**Crystals that contain boron compared by mean nearest-neighbour distance and minimum direct gap**

For 6 crystals that contain boron, the mean nearest-neighbour distance and minimum direct gap listed here come from calculations with optPBE-vdW, carried out in VASP. The mean atomic mass does not come from the calculations at all but simply from the composition in the formula.

| crystal | structure | mean nearest-neighbour distance (Å) | mean atomic mass (u) | minimum direct gap (eV) |
|---|---|---|---|---|
| BN | wurtzite | 1.571 | 12.4 | 8.31 |
| SiBPN4 | R3 | 1.502 | 18.0 | 4.62 |
| AlB2N3 | P3m1 | 1.602 | 15.1 | 4.41 |
| BP | zinc blende | 1.976 | 20.9 | 3.47 |
| B3SbAsP | Cm | 2.046 | 43.3 | 1.16 |
| Al2BAs3 | Imm2 | 2.247 | 48.3 | 1.12 |

Al2BAs3 has the smallest minimum direct gap in the table (1.12 eV), and BN the largest (8.31 eV). The minimum direct gap and the mean atomic mass tend to pull in opposite directions: where the minimum direct gap is larger, the mean atomic mass is usually lower.

SiBPN4 and AlB2N3 go against the tendency: SiBPN4 has the larger minimum direct gap of the two (4.62 eV against 4.41 eV), while its mean atomic mass is higher (18.0 u against 15.1 u). A mean minimum direct gap of 5.78 eV for the 3 crystals that contain nitrogen stands against 1.92 eV for all the others.